### Calculated Fermi velocity and density of states near the Fermi level for crystals that contain tantalum

For 11 crystals that contain tantalum, we calculated the Fermi velocity and density of states near the Fermi level with PBE, using FLEUR, and collect the results here. Geometries were relaxed with PBEsol before the runs reported here. Mean atomic masses come from the chemical formulas, not from the calculations.

```json
[
  {"crystal": "TaNb (Cmmm)", "mean Fermi velocity (×10⁵ m/s)": 5.44, "DOS within 0.2 eV of the Fermi level (states/eV per atom)": 1.38, "mean atomic mass (u)": 136.9},
  {"crystal": "TaW3 (Cu3Au type)", "mean Fermi velocity (×10⁵ m/s)": 3.54, "DOS within 0.2 eV of the Fermi level (states/eV per atom)": 1.37, "mean atomic mass (u)": 183.1},
  {"crystal": "TiTa3 (Cmmm)", "mean Fermi velocity (×10⁵ m/s)": 3.46, "DOS within 0.2 eV of the Fermi level (states/eV per atom)": 1.59, "mean atomic mass (u)": 147.7},
  {"crystal": "TaNbC2 (P4/mmm)", "mean Fermi velocity (×10⁵ m/s)": 8.67, "DOS within 0.2 eV of the Fermi level (states/eV per atom)": 0.34, "mean atomic mass (u)": 74.5},
  {"crystal": "TaNbMo2 (Heusler)", "mean Fermi velocity (×10⁵ m/s)": 7.66, "DOS within 0.2 eV of the Fermi level (states/eV per atom)": 0.61, "mean atomic mass (u)": 116.4},
  {"crystal": "YTaZnRe (F-43m)", "mean Fermi velocity (×10⁵ m/s)": 3.31, "DOS within 0.2 eV of the Fermi level (states/eV per atom)": 0.72, "mean atomic mass (u)": 130.4},
  {"crystal": "TaCo2Ru (P4/mmm)", "mean Fermi velocity (×10⁵ m/s)": 3.31, "DOS within 0.2 eV of the Fermi level (states/eV per atom)": 1.00, "mean atomic mass (u)": 100.0},
  {"crystal": "TiTaCN (R3m)", "mean Fermi velocity (×10⁵ m/s)": 6.80, "DOS within 0.2 eV of the Fermi level (states/eV per atom)": 0.33, "mean atomic mass (u)": 63.7},
  {"crystal": "TaNi2 (I4/mmm)", "mean Fermi velocity (×10⁵ m/s)": 4.21, "DOS within 0.2 eV of the Fermi level (states/eV per atom)": 0.43, "mean atomic mass (u)": 99.4},
  {"crystal": "TaInSe2 (P-6m2)", "mean Fermi velocity (×10⁵ m/s)": 4.49, "DOS within 0.2 eV of the Fermi level (states/eV per atom)": 0.39, "mean atomic mass (u)": 113.4},
  {"crystal": "TaAlCo2 (P4/mmm)", "mean Fermi velocity (×10⁵ m/s)": 3.61, "DOS within 0.2 eV of the Fermi level (states/eV per atom)": 0.73, "mean atomic mass (u)": 81.4}
]
```

As the density of states near the Fermi level rises, the mean atomic mass mostly rises too, though not in every case. TaAlCo2 runs against this trend: its density of states near the Fermi level is higher than that of TaInSe2 (0.73 states/eV per atom against 0.39 states/eV per atom), yet its mean atomic mass, at 81.4 u, is lower than the 113.4 u of TaInSe2. A further case is TaCo2Ru against TaNbMo2. With 1.00 states/eV per atom, TaCo2Ru has the higher density of states near the Fermi level (against 0.61 states/eV per atom), but its mean atomic mass is lower, at 100.0 u compared with 116.4 u. With almost equal densities of states near the Fermi level, 0.72 states/eV per atom for YTaZnRe and 0.73 states/eV per atom for TaAlCo2, the two still differ clearly in mean atomic mass: 130.4 u against 81.4 u.